### Crystals of three elements compared by elastic constant C33 and linear thermal expansion coefficient at 300 K

The table lists elastic constant C33 and linear thermal expansion coefficient at 300 K for 8 crystals of three elements, all calculated at the PBEsol level with Quantum ESPRESSO.

\begin{tabular}{lrrr}
\hline
crystal & structure & C33 (GPa) & linear thermal expansion at 300 K (×10⁻⁶/K) \\
\hline
ZrHfC2 & P4/mmm & 522.09 & 5.41 \\
MgTi3B8 & P6/mmm & 436.77 & 5.31 \\
InAgO2 & R-3m & 320.71 & 6.93 \\
Al2CuIr & P4/mmm & 219.47 & 12.04 \\
MgZnO2 & P-4m2 & 148.58 & 4.47 \\
NaYO2 & R-3m & 122.04 & 14.58 \\
BaMoO4 & I4\_1/a & 85.06 & 12.34 \\
CsAu3Se2 & P-3m1 & 11.71 & 35.57 \\
\hline
\end{tabular}

Crystals with a larger linear thermal expansion coefficient at 300 K mostly have a lower elastic constant C33, though not in every case. ZrHfC2 and MgZnO2 go against this: ZrHfC2 has the larger linear thermal expansion coefficient at 300 K (5.41 ×10⁻⁶/K against 4.47 ×10⁻⁶/K), yet its elastic constant C33 is higher, 522.09 GPa against 148.58 GPa. Between CsAu3Se2 (11.71 GPa) and ZrHfC2 (522.09 GPa) lies the whole spread of elastic constant C33 in this table.